**Elastic constant C13, Young's modulus, bulk modulus and minimum direct gap computed for crystals that contain carbon**

The data set contains 11 crystals that contain carbon. For each, the elastic constant C13, Young's modulus, bulk modulus and minimum direct gap were calculated with LDA, using CP2K.

| crystal | C13 (GPa) | Young's modulus (GPa) | bulk modulus (GPa) | minimum direct gap (eV) |
|---|---|---|---|---|
| TiSiC2 (P-4m2) | 146.2 | 169 | 201.14 | 0.2 |
| Si2PbC3 (I-4m2) | 119.9 | 339 | 186.84 | 1.4 |
| SiPbC2 (P3m1) | 52.2 | 280 | 160.67 | 1.7 |
| SiC3 (P-4m2) | 143.7 | 648 | 301.05 | 1.9 |
| Si2SnC3 (I-4m2) | 126.2 | 370 | 197.67 | 1.9 |
| SnC (P6_3mc) | 50.3 | 257 | 145.78 | 2.3 |
| SnC (wurtzite) | 48.4 | 259 | 145.78 | 2.3 |
| Si3PbC4 (P3m1) | 57.0 | 357 | 191.56 | 2.4 |
| GeC (P3m1) | 51.7 | 396 | 197.75 | 3.5 |
| GeC (wurtzite) | 45.4 | 398 | 197.86 | 3.7 |
| SiC (wurtzite) | 52.1 | 462 | 229.46 | 4.0 |

As a tendency, the minimum direct gap is smaller for crystals whose elastic constant C13 is higher. SiC and SnC (wurtzite) run against the tendency: with an elastic constant C13 of 52.1 GPa against 48.4 GPa, SiC has the higher elastic constant C13, whereas its minimum direct gap, 4.0 eV against 2.3 eV, is larger. TiSiC2 shows the highest elastic constant C13 in the set, 146.2 GPa, while GeC (wurtzite) shows the lowest, 45.4 GPa.